### Point defects in crystals that contain silicon: calculated change in volume per atom, distance to the site's neighbours and density of states near the Fermi level

Calculations with PBEsol in the unnamed plane-wave code provided the change in volume per atom, distance to the site's neighbours and density of states near the Fermi level of 10 point defects in crystals that contain silicon, which are listed in the table below.

| crystal | crystal structure | defect | change in volume (%) | mean distance to neighbours (Å) | DOS within 0.4 eV of the Fermi level (states/eV per atom) |
|---|---|---|---|---|---|
| Cr3Si | Pm-3n | Ga-doped, cell of 32 atoms | 0.6 | 2.53 | 0.7 |
| Nb5Si3 | P6_3/mcm | Ga-doped, cell of 32 atoms | 0.5 | 2.81 | 0.7 |
| BaSi2 | CdI2 type | 11.1% Ta | −3.5 | 2.75 | 0.4 |
| HfNi2Si2 | I4/mmm | Al-doped, cell of 25 atoms | 1.3 | 2.40 | 0.4 |
| WSiC2 | R3m | B-doped, cell of 28 atoms | −2.4 | 1.71 | 0.4 |
| TiSi2 | Fddd | 6.25% Mg | 0.9 | 2.75 | 0.4 |
| TiTaSi2Ge2 | C2 | Nb-doped, cell of 36 atoms | 0.0 | 2.88 | 0.3 |
| Ni2Si3 | P6_3/mmc | Pt-doped, cell of 30 atoms | 2.0 | 2.47 | 0.3 |
| CoNiSi4 | P4/nmm | Ge-doped, cell of 48 atoms | 0.5 | 2.56 | 0.2 |
| Si5Ge4C | R3m | V-doped, cell of 30 atoms | 0.2 | 2.39 | 0.2 |

No clear trend connects the density of states near the Fermi level with the distance to the site's neighbours among these crystals.